Listed here are 10 crystals with the wurtzite structure that contain nitrogen, each with its formation energy and lattice parameter a as calculated in UPET at the PET-OMat-S level.

| crystal | formation energy (eV/atom) | a (Å) |
|---|---|---|
| WN | -0.17 | 2.934 |
| MoN | -0.27 | 2.956 |
| AlN | -1.47 | 3.130 |
| BN | -1.24 | 2.554 |
| HfN | -1.42 | 3.440 |
| InN | 0.03 | 3.581 |
| TaN | -0.75 | 3.169 |
| GaN | -0.52 | 3.219 |
| NbN | -0.72 | 3.194 |
| VN | -0.85 | 3.091 |

No clear trend links the formation energy to the lattice parameter a in the data shown here.